Computed band gaps for crystals of space group I-4

We used VASP 6.6.1 with HSE06 to calculate the band gaps of 15 crystals of space group I-4. The table shows the values. The structures used here had been relaxed with PBEsol. Mean atomic masses are taken from the formulas, not from the calculations.

| crystal | band gap (eV) | mean atomic mass (u) |
|---|---|---|
| GaInAg2Te4 | 1.042 | 113.8 |
| GaInHgTe4 | 1.366 | 127.9 |
| Ga2AgAuS4 | 1.470 | 71.6 |
| GaAg2BTe4 | 1.679 | 100.8 |
| In2CdSe4 | 1.812 | 94.0 |
| LiAuRe2O8 | 2.305 | 58.7 |
| MgAg2GeS4 | 2.387 | 55.1 |
| LiAl2AgTe4 | 2.736 | 84.9 |
| Mg2SiSnN4 | 3.432 | 31.4 |
| NaAlAgBS4 | 3.503 | 37.1 |
| LiZnPS4 | 3.786 | 33.1 |
| SrMo2PbO8 | 3.996 | 51.2 |
| BaSrWMoO8 | 5.515 | 52.7 |
| BaSrHfSnO6 | 5.810 | 61.8 |
| MgSO4 | 7.431 | 20.1 |

The mean atomic mass tends to fall as the band gap rises. Compare BaSrHfSnO6 and Mg2SiSnN4. The band gap is 5.810 eV for BaSrHfSnO6 and 3.432 eV for Mg2SiSnN4. The mean atomic mass of BaSrHfSnO6, 61.8 u, is nevertheless higher than that of Mg2SiSnN4, 31.4 u.